**Density, mean nearest-neighbour distance and formation energy across crystals of four elements**

Using the unnamed code with PBEsol, we obtained the density, mean nearest-neighbour distance and formation energy of 7 crystals of four elements, listed in the table below. Unlike the other columns, the mean atomic mass comes from the formula and not from the calculations.

```
crystal,structure,density (g/cm³),mean atomic mass (u),mean nearest-neighbour distance (Å),formation energy (eV/atom)
Si2Ge4SnPb,I-4,5.565,84,2.4740,0.107
WMoSi2Ge2,I4_1md,9.455,80,2.6160,-0.310
ZrSi3Ge5Pb,Imm2,5.075,75,2.4670,0.241
GaIn2AsP2,Cc,4.964,73,2.4392,-0.250
AlInSbN,R3m,5.408,69,2.1536,0.007
Sr2LiReO6,Fm-3m,6.479,46,2.0656,-2.434
TiV2Cr2N5,C2/m,6.244,32,1.9877,-1.064
```

WMoSi2Ge2 reaches the largest mean nearest-neighbour distance in the table (2.6160 Å), while TiV2Cr2N5 has the smallest (1.9877 Å). The mean nearest-neighbour distance and the mean atomic mass tend to move together. Where the mean nearest-neighbour distance is larger, the mean atomic mass is mostly higher too. WMoSi2Ge2 and Si2Ge4SnPb go against this tendency. WMoSi2Ge2 has the larger mean nearest-neighbour distance (2.6160 Å against 2.4740 Å), yet its mean atomic mass, 80 u, is lower than that of Si2Ge4SnPb, 84 u.